## Computed density and volume per atom of crystals that contain tin

For 10 crystals that contain tin, we calculated density and volume per atom with PBE as implemented in VASP 6.6.1, and the results are collected below. The mean atomic mass column is not a result of the calculations but follows from the formula.

| crystal | mean atomic mass (u) | density (g/cm³) | volume per atom (Å³) |
|---|---|---|---|
| Sn2Sb3 (R-3c) | 120.54 | 5.72 | 35.0 |
| SnSe2 (I-42d) | 92.22 | 4.45 | 34.4 |
| Sn4S (I-43m) | 101.38 | 5.73 | 29.4 |
| Sn2Bi (I4/mmm) | 148.80 | 8.46 | 29.2 |
| Ti2SnS (P6/mmm) | 61.63 | 4.62 | 22.1 |
| Nb2Sn2S (P-3m1) | 91.06 | 7.11 | 21.3 |
| Ba2SnC6 (P4/mmm) | 51.72 | 4.97 | 17.3 |
| Cd2SnO3 (P-6m2) | 65.25 | 6.57 | 16.5 |
| Zn2SnO3 (I-4m2) | 49.58 | 5.66 | 14.5 |
| SnO3 (P6/mmm) | 41.68 | 5.70 | 12.2 |

As a rule, crystals with a larger volume per atom here also have a higher mean atomic mass, though not every pair follows it. The tendency does not hold for SnSe2 compared with Sn2Bi. Although the volume per atom of SnSe2 is larger, at 34.4 Å³ against 29.2 Å³, its mean atomic mass of 92.22 u is lower than the 148.80 u of Sn2Bi. For the volume per atom, the extremes are Sn2Sb3 (35.0 Å³) and SnO3 (12.2 Å³).